For 10 crystals of three elements we list here the elastic constant C33, minimum optical phonon frequency, Poisson's ratio and effective electron mass, which were obtained from calculations with PBEsol, carried out in VASP.

| crystal | structure | C33 (GPa) | min. optical phonon at Γ (cm⁻¹) | Poisson's ratio | electron mass (mₑ) |
|---|---|---|---|---|---|
| NaGaS2 | I-42d | 30 | 88 | 0.36 | 0.27 |
| AlAuS2 | R-3m | 352 | 88 | 0.34 | 0.30 |
| SnSb2O6 | P-31m | 99 | 79 | 0.31 | 0.35 |
| YAlO3 | R3m | 301 | 196 | 0.31 | 0.41 |
| Al5SbAs4 | R3m | 133 | 42 | 0.27 | 0.32 |
| BaCa2Sb2 | P-3m1 | 39 | 72 | 0.27 | 0.50 |
| NaBiO3 | R3c | 145 | 147 | 0.26 | 0.66 |
| LiIO3 | P6_3 | 59 | 112 | 0.21 | 0.75 |
| NaLi5As2 | P3m1 | 60 | 75 | 0.20 | 0.33 |
| LiPF6 | R-3 | 61 | 82 | 0.14 | 0.84 |

The Poisson's ratio and the effective electron mass tend to run in opposite directions: where the Poisson's ratio is higher, the effective electron mass is mostly smaller. Compare BaCa2Sb2 and NaLi5As2. Although the Poisson's ratio of BaCa2Sb2 is higher (0.27 against 0.20), its effective electron mass (0.50 mₑ) is larger than the 0.33 mₑ of NaLi5As2.

The tendency is broken as well by SnSb2O6 and Al5SbAs4. Of the two, SnSb2O6 has the higher Poisson's ratio (0.31 against 0.27), whereas its effective electron mass is larger: 0.35 mₑ for SnSb2O6 and 0.32 mₑ for Al5SbAs4. Among the 3 crystals that contain lithium, the Poisson's ratio is 0.18 on average, while the remaining crystals give a mean of 0.30. The Poisson's ratios range from 0.14 for LiPF6 up to 0.36 for NaGaS2.